For 10 films with (0001) faces that contain oxygen, the ionisation energy, electron affinity and band gap were calculated with r2SCAN using VASP, and the results are collected in the table below. Structural relaxation was carried out separately, with PBE, before the present calculations were run.

```
crystal        crystal structure                    film  ionisation energy (eV)  electron affinity (eV)  band gap (eV)
Al2O3(0001)                 R-3c                   6.6 Å                    7.23                   1.530           5.71
Y2O3(0001)                 P-3m1                  17.7 Å                    6.60                   1.796           4.80
MgSiO3(0001)                 R-3                   9.2 Å                    5.41                   0.678           4.73
Lu2O3(0001)                P-3m1                  17.3 Å                    6.93                   2.351           4.57
AlGaO3(0001)                 R-3                  17.9 Å                    6.88                   2.660           4.22
SiO2(0001)                P3_121                   7.4 Å                    8.82                   4.820           4.00
Si2SO3(0001)                   –   7 Å, S at the surface                    7.45                   4.153           3.30
GeO2(0001)                P3_221                   7.7 Å                    8.65                   5.505           3.14
Si2SeO3(0001)                  –  7 Å, Se at the surface                    6.74                   3.952           2.79
In2O3(0001)                 R-3c                   9.8 Å                    6.70                   4.899           1.80
```

Of the crystals listed, Al2O3(0001) has the largest band gap, at 5.71 eV, and In2O3(0001) the smallest band gap, at 1.80 eV. There is a general tendency for the band gap to be smaller where the electron affinity is larger, although the pattern is not strict.

SiO2(0001) and Si2SeO3(0001) illustrate an exception: the electron affinity of SiO2(0001) (4.820 eV) is larger than that of Si2SeO3(0001) (3.952 eV), but the band gap of SiO2(0001) (4.00 eV) is larger than that of Si2SeO3(0001) (2.79 eV). The band gaps of SiO2(0001) and In2O3(0001), at 4.00 eV and 1.80 eV, are well apart, even though their electron affinities are nearly equal at 4.820 eV and 4.899 eV.